Minimum optical phonon frequency and band gap of crystals of space group R-3m

Listed are 10 crystals of space group R-3m together with their minimum optical phonon frequency and band gap. The values were calculated in CP2K 2026.2 with LDA.

| crystal | min. optical phonon at Γ (cm⁻¹) | band gap (eV) |
|---|---|---|
| RbLaS2 | 75.8 | 2.2 |
| ZnGeTe2 | 44.5 | 0.0 |
| Sb2Se3 | 57.5 | 0.0 |
| MnPbI4 | 17.6 | 1.2 |
| Bi2Te3 | 43.5 | 0.2 |
| GaIn3H12 | 43.0 | 0.0 |
| In4C3 | 62.7 | 0.0 |
| GaInAs2 | 84.0 | 0.0 |
| Pb2TeSe | 30.0 | 0.3 |
| GaInN2 | 129.2 | 0.4 |

Within this table, the band gap and the minimum optical phonon frequency show no clear relation to each other.